## The maximum zone-centre phonon frequencies without LO shift of crystals of space group P3m1

The values in the table come from PET-OMat-S calculations in UPET and give the maximum zone-centre phonon frequencies without LO shift of 8 crystals of space group P3m1. The mean atomic mass in the table is not a result of the calculations but follows from the formula.

```json
[
  {"crystal": "CuAg2Ru", "mean atomic mass (u)": 95.1, "max. phonon at Γ, no LO shift (cm⁻¹)": 224},
  {"crystal": "CoCuPdSn", "mean atomic mass (u)": 86.9, "max. phonon at Γ, no LO shift (cm⁻¹)": 269},
  {"crystal": "Ga2InAs2P", "mean atomic mass (u)": 72.5, "max. phonon at Γ, no LO shift (cm⁻¹)": 313},
  {"crystal": "Si2Ge2PbC", "mean atomic mass (u)": 70.1, "max. phonon at Γ, no LO shift (cm⁻¹)": 669},
  {"crystal": "Al4In2As5P", "mean atomic mass (u)": 61.9, "max. phonon at Γ, no LO shift (cm⁻¹)": 356},
  {"crystal": "B6Sb5P", "mean atomic mass (u)": 58.7, "max. phonon at Γ, no LO shift (cm⁻¹)": 724},
  {"crystal": "ZrMo2CN2", "mean atomic mass (u)": 53.9, "max. phonon at Γ, no LO shift (cm⁻¹)": 631},
  {"crystal": "Al3CoCu", "mean atomic mass (u)": 40.7, "max. phonon at Γ, no LO shift (cm⁻¹)": 369}
]
```

On the whole, the maximum zone-centre phonon frequency without LO shift falls as the mean atomic mass rises, with some exceptions. Si2Ge2PbC and Al3CoCu go against this tendency: Si2Ge2PbC has the higher mean atomic mass (70.1 u against 40.7 u), yet its maximum zone-centre phonon frequency without LO shift is higher (669 cm⁻¹ against 369 cm⁻¹).